**Crystals of three elements: transverse speed of sound, mean nearest-neighbour distance and elastic constant C13**

The table lists the transverse speed of sound, mean nearest-neighbour distance and elastic constant C13 of 12 crystals of three elements, calculated with PET-OMat-S in UPET. No calculation is needed for the mean atomic mass, which follows from the formula.

| crystal | transverse speed of sound (km/s) | mean nearest-neighbour distance (Å) | C13 (GPa) | mean atomic mass (u) |
|---|---|---|---|---|
| Ni2PdPt (I4/mmm) | 2.41 | 2.6315 | 166 | 104.72 |
| Pt6Si2Ge (P-6) | 1.57 | 2.4642 | 157 | 144.36 |
| Ni2RhRu (P3m1) | 2.96 | 2.5304 | 149 | 80.34 |
| AlFe2Si (Heusler) | 4.25 | 2.4265 | 144 | 41.69 |
| Mn6GePb (P4/mmm) | 2.51 | 2.5746 | 82 | 76.18 |
| GaIn5N6 (P31m) | 3.05 | 2.0931 | 73 | 60.66 |
| TiAl2Co (R-3m) | 2.96 | 2.5699 | 65 | 40.19 |
| SmLuTe2 (R-3m) | 1.64 | 3.0505 | 56 | 145.13 |
| AlBP2 (P3m1) | 5.40 | 2.0938 | 41 | 24.93 |
| Si4Ge5Pb (R3m) | 2.63 | 2.4551 | 41 | 68.27 |
| LaCdGe (P-6m2) | 2.31 | 2.8945 | 29 | 107.98 |
| Sr2SbCl (P3m1) | 1.46 | 3.0790 | 15 | 83.11 |

Where the transverse speed of sound is higher, the mean atomic mass is mostly lower. The tendency does not hold for SmLuTe2 and Sr2SbCl. Although the transverse speed of sound of SmLuTe2, 1.64 km/s, is higher than that of Sr2SbCl, 1.46 km/s, its mean atomic mass of 145.13 u is higher than the 83.11 u of Sr2SbCl.